On the defect formation energy and maximum shift of a host atom of point defects in crystals that contain nitrogen

For 7 point defects in crystals that contain nitrogen, the defect formation energy and maximum shift of a host atom were calculated with LDA in Quantum ESPRESSO, and the results are collected in the following table.

| crystal | crystal structure | defect | defect formation energy (eV) | max. shift of a host atom (Å) |
|---|---|---|---|---|
| Y2Sc3N5 | R-3m | Sc vacancy (site 1 of 2), cell of 29 atoms | 10.300 | 0.174 |
| Si3N4 | P6_3/m | Si vacancy, cell of 27 atoms | 12.474 | 0.181 |
| Ti2CN | R-3m | O interstitial, cell of 29 atoms | 1.702 | 0.224 |
| Ge3N4 | P31c | N vacancy (site 1 of 4), cell of 27 atoms | 3.134 | 0.225 |
| ZrTiN2 | R-3m | O interstitial, cell of 33 atoms | 0.439 | 0.242 |
| MoN | P6_3/mmc | N interstitial, cell of 33 atoms | 2.793 | 0.481 |
| GaIn2N3 | P3m1 | H interstitial, cell of 37 atoms | 0.689 | 0.521 |

- The maximum shift of a host atom and the defect formation energy are broadly related in the opposite sense, a larger maximum shift of a host atom usually going with a lower defect formation energy.
- Comparison of the Si vacancy in Si3N4 with the Sc vacancy in Y2Sc3N5 shows a departure from this pattern. The maximum shift of a host atom of the Si vacancy in Si3N4 is larger (0.181 Å compared with 0.174 Å), whereas its defect formation energy is higher (12.474 eV compared with 10.300 eV).
- The values of the defect formation energy extend from 0.439 eV, obtained for the O interstitial in ZrTiN2, up to 12.474 eV, obtained for the Si vacancy in Si3N4.

All defects are taken to be neutral. Their energies are given for atoms exchanged with the pure elements.